Density, minimum direct gap and mean nearest-neighbour distance across crystals that contain silver

Using VASP with r2SCAN0, we computed the density, minimum direct gap and mean nearest-neighbour distance of 6 crystals that contain silver. The table summarizes the results. Mean atomic masses come from the chemical formulas, not from the calculations.

```
crystal       structure  density (g/cm³)  minimum direct gap (eV)  mean nearest-neighbour distance (Å)  mean atomic mass (u)
BeAg2SnS4         I-42m             4.66                     2.53                               2.2734                 58.96
AgGaS2            P-4m2             4.71                     2.86                               2.3528                 60.43
HfBeAg2S4         I-42m             5.21                     3.99                               2.2759                 66.44
ZnAg2GeSe2S2       Fmm2             5.21                     2.04                               2.3561                 71.98
GaAgSe2           P-4m2             5.68                     1.93                               2.4749                 83.88
GaAgTe2           P-4m2             5.93                     1.43                               2.6729                108.20
```

On the whole, entries whose mean atomic mass is higher also show a larger mean nearest-neighbour distance. HfBeAg2S4 runs against this trend: its mean atomic mass is higher than that of AgGaS2 (66.44 u against 60.43 u), yet its mean nearest-neighbour distance, at 2.2759 Å, is smaller than the 2.3528 Å of AgGaS2. Of all entries, GaAgTe2 has the largest mean nearest-neighbour distance, at 2.6729 Å, and BeAg2SnS4 the smallest, at 2.2734 Å. Calculations of this kind do not show whether all of these crystals can be made, and some exist only on paper.